For 8 crystals of space group R-3m, Fermi velocity and density of states near the Fermi level as calculated with PBEsol using VASP. The mean atomic mass comes straight from the formula. It is not an output of the calculations.

```
crystal	mean atomic mass (u)	mean Fermi velocity (×10⁵ m/s)	DOS within 0.2 eV of the Fermi level (states/eV per atom)
HfCdBi2	177.2	7.2	0.405
Mn2NF	35.7	2.1	0.750
Fe2AsBr	66.6	1.5	1.373
NiCu3	62.3	5.5	0.509
ZnNi	62.0	4.3	0.725
Co2RhRu	80.5	3.5	1.387
CsTlH2	84.8	6.1	0.182
CoPt	127.0	4.0	1.036
```

The density of states near the Fermi level and the Fermi velocity tend to move in opposite directions in this table. A crystal with a higher density of states near the Fermi level will most often have a lower Fermi velocity. A few may break the pattern. Not every pair follows the trend. For HfCdBi2 the density of states near the Fermi level is 0.405 states/eV per atom and the Fermi velocity is 7.2 ×10⁵ m/s. For CsTlH2 they are 0.182 states/eV per atom and 6.1 ×10⁵ m/s. So HfCdBi2 has the higher density of states near the Fermi level, but its Fermi velocity is higher. Start with the extremes. HfCdBi2 has the highest Fermi velocity in the table, at 7.2 ×10⁵ m/s. Fe2AsBr has the lowest, at 1.5 ×10⁵ m/s.